# Maximum shift of a host atom and defect formation energy of lithium interstitials: calculated values

I calculated the maximum shift of a host atom and defect formation energy of 15 lithium interstitials with MACE-MPA-0, using MACE, and the values are collected below.

```
crystal	crystal structure	defect	max. shift of a host atom (Å)	defect formation energy (eV)
C	C2/m	Li interstitial, cell of 33 atoms	0.058	2.865
LiO	P6_3/mmc	Li interstitial, cell of 33 atoms	0.985	2.232
AlN	wurtzite	Li interstitial, cell of 37 atoms	0.123	1.538
Ge2SiN4	I-42d	Li interstitial, cell of 29 atoms	0.187	1.048
Zr3HfO8	Pmm2	Li interstitial, cell of 25 atoms	0.158	0.806
Y2O3	R-3c	Li interstitial, cell of 31 atoms	0.339	0.580
SrMg2FeH8	P-3m1	Li interstitial, cell of 37 atoms	0.202	0.273
MgZn3O4	Pm	Li interstitial, cell of 33 atoms	0.223	-0.097
CdO	rock salt	Li interstitial, cell of 33 atoms	0.303	-0.263
GaSb	zinc blende	Li interstitial, cell of 33 atoms	0.091	-0.309
ThHf2O6	P-31m	Li interstitial, cell of 28 atoms	0.204	-0.479
ZnS	wurtzite	Li interstitial, cell of 37 atoms	0.122	-0.699
HfSnO4	Cmmm	Li interstitial, cell of 25 atoms	0.124	-0.995
LiAlS2	P3m1	Li interstitial, cell of 37 atoms	0.138	-1.024
SrSb2O6	P-31m	Li interstitial, cell of 28 atoms	0.167	-1.439
```

Of all entries, the Li interstitial in LiO shows the largest maximum shift of a host atom, at 0.985 Å, while the smallest maximum shift of a host atom belongs to the Li interstitial in C, at 0.058 Å. In this table I see no clear relation between the maximum shift of a host atom and the defect formation energy. The maximum shift of a host atom hardly separates the Li interstitial in AlN (0.123 Å) from the Li interstitial in HfSnO4 (0.124 Å), but the defect formation energy does, at 1.538 eV and -0.995 eV. I treat the defects as neutral and give their energies for exchange of atoms with the pure elements.